For this exercise we computed the volume per atom, formation energy and density of 8 crystals of space group I-4 with MACE-MPA-0, using MACE 0.3.16, and collected the results in the following table. Unlike the other columns, the mean atomic mass was not calculated but simply follows from the formula of each crystal.

```
crystal     volume per atom (Å³)  mean atomic mass (u)  formation energy (eV/atom)  density (g/cm³)
La8Sn5Pb                    33.7                   137                     -0.7646            6.728
Li2CdSiSe4                  25.0                    59                     -0.8367            3.898
LaScTa2O8                   12.9                    56                     -3.3022            7.247
CaTiRuPbO6                  12.2                    49                     -2.1828            6.692
SrCaHfTiO6                  12.7                    45                     -3.3972            5.887
VCrS4                       24.0                    39                     -0.4872            2.666
Be2SiSnP4                   18.3                    36                     -0.3052            3.267
SnCO4                       13.4                    32                     -1.3527            4.010
```

On the whole, the formation energy rises along with the volume per atom: where the volume per atom is larger, the formation energy is usually higher too. Not every pair follows the trend. Compare La8Sn5Pb and Be2SiSnP4: the volume per atom is 33.7 Å³ for La8Sn5Pb and 18.3 Å³ for Be2SiSnP4, while the formation energy is -0.7646 eV/atom and -0.3052 eV/atom, so here the formation energy is lower for the crystal whose volume per atom is larger.

The volume per atom ranges from 12.2 Å³ for CaTiRuPbO6 up to 33.7 Å³ for La8Sn5Pb. The 4 crystals that contain oxygen have a mean volume per atom of 12.8 Å³, while the others average 25.2 Å³.